## Crystals that contain strontium and their calculated effective hole mass, formation energy and effective electron mass

Let's start with the table. It holds the effective hole mass, formation energy and effective electron mass of 6 crystals that contain strontium, all computed with PBEsol in SIESTA 5.4.2. One caution: from calculations like these we cannot tell whether all of these crystals can be made, and some of them exist only on paper.

| crystal | structure | hole mass (mₑ) | formation energy (eV/atom) | electron mass (mₑ) |
|---|---|---|---|---|
| Ba2SrTi3O9 | Cm | 1.161 | -3.4019 | 0.704 |
| Sr2ZrHfO6 | Cm | 1.323 | -3.5268 | 0.605 |
| Sr3Hf2SnO9 | P-3m1 | 1.176 | -3.1374 | 0.380 |
| SrLi4N2 | I4_1/amd | 4.059 | -0.6487 | 0.255 |
| SrAgTeF | P4/nmm | 0.425 | -2.0287 | 0.208 |
| SrCaCd4P4 | C2/m | 0.170 | -0.6208 | 0.103 |

The formation energy spans from -3.5268 eV/atom for Sr2ZrHfO6 up to -0.6208 eV/atom for SrCaCd4P4. Roughly speaking, the crystals with the higher formation energy are the ones with the smaller effective electron mass, though there are exceptions. Not every pair fits. For Ba2SrTi3O9 the formation energy is -3.4019 eV/atom and for Sr2ZrHfO6 it is -3.5268 eV/atom, so Ba2SrTi3O9 is ahead there. Its effective electron mass, however, is larger: 0.704 mₑ for Ba2SrTi3O9, 0.605 mₑ for Sr2ZrHfO6.